The table lists the formation energy, volume per atom and density of states near the Fermi level of 8 crystals that contain rhodium, calculated with PBE in CP2K 2026.2.

```
crystal             formation energy (eV/atom)  volume per atom (Å³)  DOS within 0.2 eV of the Fermi level (states/eV per atom)
Al3Ni2Rh (P4/mmm)                       -0.776                12.648                                                        0.4
LiRh2Si2 (P4/mbm)                       -0.723                13.722                                                        0.2
RhRu3 (Cu3Au type)                       0.075                14.002                                                        1.0
TaAlCoRh (P4mm)                         -0.579                13.774                                                        0.7
RhRu5 (P-6m2)                            0.000                13.864                                                        0.9
RhO2 (rutile)                           -0.759                10.747                                                        0.7
TiRh2W (P4/mmm)                         -0.398                14.971                                                        0.9
RhO2 (I4_1/amd)                         -0.561                12.336                                                        0.8
```

The table shows a tendency for the volume per atom to rise with the formation energy. RhO2 (I4_1/amd) and LiRh2Si2 are one exception. RhO2 (I4_1/amd) has the higher formation energy of the two, -0.561 eV/atom compared with -0.723 eV/atom, while its volume per atom, 12.336 Å³, is smaller than that of LiRh2Si2, 13.722 Å³. The volume per atom is largest for TiRh2W, at 14.971 Å³, and smallest for RhO2 (rutile), at 10.747 Å³.